Maximum atomic spin moments of crystals that contain manganese

The maximum atomic spin moments of 11 crystals that contain manganese were calculated with AM05. The program was Quantum ESPRESSO. The results are in the table. Structure relaxation was done earlier, with PBEsol. The mean atomic mass needs no calculation of the crystal. The formula is enough.

```
crystal                 max. spin moment of an atom (μB)  mean atomic mass (u)
MnZnCdSe3 (Imm2)                                    4.14                 78.27
CaMnC2O6 (R-3)                                      4.14                 21.50
Mn6TeSe4S (P3m1)                                    4.11                 67.10
MnZnCdS3 (Imm2)                                     4.05                 54.82
Ba2MnCu2Se2O2 (I4/mmm)                              3.39                 71.85
La2MnO4 (I4/mmm)                                    2.78                 56.68
MnCoNi2 (Pmm2)                                      2.75                 57.81
MnGaCo2 (Heusler)                                   2.60                 60.63
Mn4Al5Ni (P4/mmm)                                   2.21                 41.34
MnFe3 (P2/m)                                        2.17                 55.62
Mn3W2Si (P6_3/mmc)                                  1.15                 93.43
```

Is the maximum atomic spin moment related to the mean atomic mass here? The table shows no clear link.